## Density, volume per atom and minimum direct gap of crystals of space group P6_3/mmc

Calculations with r2SCAN+rVV10 in VASP gave density, volume per atom and minimum direct gap for 8 crystals of space group P6_3/mmc, as tabulated below. Mean atomic mass comes directly from the chemical formula, not from the calculations.

\begin{tabular}{lrrrr}
\hline
crystal & density (g/cm³) & volume per atom (Å³) & minimum direct gap (eV) & mean atomic mass (u) \\
\hline
LaLuO3 & 7.484 & 16.058 & 3.637 & 72.4 \\
LiO & 2.435 & 7.822 & 2.749 & 11.5 \\
Na2Te & 3.569 & 26.923 & 1.724 & 57.9 \\
WO2 & 10.556 & 11.318 & 1.702 & 71.9 \\
HfSe2 & 7.364 & 25.288 & 1.078 & 112.1 \\
Na3Sb & 2.765 & 28.640 & 1.010 & 47.7 \\
Na3As & 2.467 & 24.216 & 0.714 & 36.0 \\
Na3Bi & 3.817 & 30.227 & 0.276 & 69.5 \\
\hline
\end{tabular}

The table shows a tendency for volume per atom to be smaller where minimum direct gap is larger. Na2Te and Na3As do not fit this pattern. Minimum direct gap is larger for Na2Te (1.724 eV against 0.714 eV), while its volume per atom is larger (26.923 Å³ against 24.216 Å³). The minimum direct gap of Na2Te is 1.724 eV, close to 1.702 eV for WO2. Their volume per atom values, 26.923 Å³ and 11.318 Å³, are clearly apart. Minimum direct gap shows no steady trend down the group: Na3As 0.714 eV, Na3Sb 1.010 eV, Na3Bi 0.276 eV. The largest minimum direct gap in the table belongs to LaLuO3 at 3.637 eV, the smallest to Na3Bi at 0.276 eV.